Crystals of space group Pm-3m that contain germanium compared by Young's modulus, bulk modulus and Poisson's ratio

For 8 crystals of space group Pm-3m that contain germanium, the Young's modulus, bulk modulus and Poisson's ratio below were calculated with PET-OMAD-S in UPET. Only the mean atomic mass is taken from the formula. The calculations do not supply it.

```
crystal   Young's modulus (GPa)  bulk modulus (GPa)  Poisson's ratio  mean atomic mass (u)
GePb3Se4                  60.97                  51            0.301                126.26
Ge3PbSe4                  74.43                  62            0.301                 92.62
Ti3InGe                   76.55                  96            0.368                 66.21
Mg8Ge3Pb                  78.14                  46            0.216                 51.63
Mg8SiGe3                  89.33                  50            0.202                 36.70
Ti3AlGe                   90.45                  92            0.337                 48.64
Si4Ge3Sn                  92.09                  83            0.316                 56.12
Sc3GaGe                   98.74                  64            0.245                 55.44
```

The Poisson's ratio ranges from 0.202 for Mg8SiGe3 to 0.368 for Ti3InGe. As a tendency, the Poisson's ratio is higher where the bulk modulus is higher. Compare Sc3GaGe and GePb3Se4: Sc3GaGe has the higher bulk modulus (64 GPa, 51 GPa), but the lower Poisson's ratio (0.245, 0.301). GePb3Se4 and Mg8SiGe3 have nearly the same bulk modulus (51 GPa and 50 GPa), but their Poisson's ratio differs clearly: 0.301 against 0.202.